The data set covers 7 crystals of space group P-4m2 that contain phosphorus. For each of them the table gives the effective hole mass, minimum direct gap and lattice parameter a, calculated with LDA in CP2K.

```
crystal      hole mass (mₑ)  minimum direct gap (eV)  a (Å)
Al6AsP5                 0.3                    1.389   3.86
Al3InP4                 0.3                    1.467   3.91
GaInAsP                 0.1                    0.320   4.04
Ga3InP4                 0.2                    1.235   3.89
Al2Ga4As3P3             0.2                    1.267   3.90
ZrTiCo2P2               1.1                    1.553   3.87
In6AsP5                 0.1                    0.329   4.16
```

I find the largest lattice parameter a for In6AsP5 (4.16 Å) and the smallest lattice parameter a for Al6AsP5 (3.86 Å). Most crystals with a larger lattice parameter a come out with a smaller effective hole mass. Against this tendency, the effective hole mass of Al3InP4 (0.3 mₑ) is larger than that of Ga3InP4 (0.2 mₑ), although Al3InP4 has a larger lattice parameter a (3.91 Å against 3.89 Å). The mean lattice parameter a comes to 4.00 Å over the 4 crystals that contain indium, and to 3.88 Å over all others. Al6AsP5 and ZrTiCo2P2 have nearly the same lattice parameter a (3.86 Å and 3.87 Å), but clearly different effective hole mass: 0.3 mₑ against 1.1 mₑ.

I should point out that these calculations say nothing about whether every crystal listed can actually be made. Some are known only on paper.